Table of density of states near the Fermi level and defect formation energy: point defects in crystals that contain niobium

Listed below are density of states near the Fermi level and defect formation energy of 8 point defects in crystals that contain niobium. All values were calculated with PBEsol using VASP.

| crystal | crystal structure | defect | DOS within 0.4 eV of the Fermi level (states/eV per atom) | defect formation energy (eV) |
|---|---|---|---|---|
| NbVC | P3m1 | B interstitial, cell of 28 atoms | 0.53 | −0.9 |
| TaNbC2 | R-3m | Ta-on-Nb antisite, cell of 28 atoms | 0.33 | −0.1 |
| Nb3Al | Pm-3n | Nb-on-Al antisite, cell of 32 atoms | 1.12 | 0.6 |
| Nb4GaS8 | F-43m | S vacancy (4-fold site), cell of 25 atoms | 0.43 | 3.0 |
| TaNbN | P31m | Nb vacancy, cell of 26 atoms | 0.38 | 3.2 |
| TiNb7N8 | Pmm2 | N vacancy (site 1 of 4), cell of 31 atoms | 0.31 | 3.2 |
| Nb2MoSi6 | C222 | Mo vacancy, cell of 35 atoms | 0.33 | 3.6 |
| TiTaNbN3 | P-6 | Ti vacancy, cell of 35 atoms | 0.30 | 6.5 |

Density of states near the Fermi level and defect formation energy tend to move in opposite directions in this table. The S vacancy in Nb4GaS8 and the Ta-on-Nb antisite in TaNbC2 go against this tendency. The density of states near the Fermi level of the S vacancy in Nb4GaS8 is 0.43 states/eV per atom and that of the Ta-on-Nb antisite in TaNbC2 is 0.33 states/eV per atom, but the defect formation energy of the S vacancy in Nb4GaS8, 3.0 eV, is higher than that of the Ta-on-Nb antisite in TaNbC2, −0.1 eV. The highest density of states near the Fermi level is that of the Nb-on-Al antisite in Nb3Al, at 1.12 states/eV per atom, and the lowest is that of the Ti vacancy in TiTaNbN3, at 0.30 states/eV per atom.

The defects are neutral, and their energies are for atoms exchanged with the pure elements.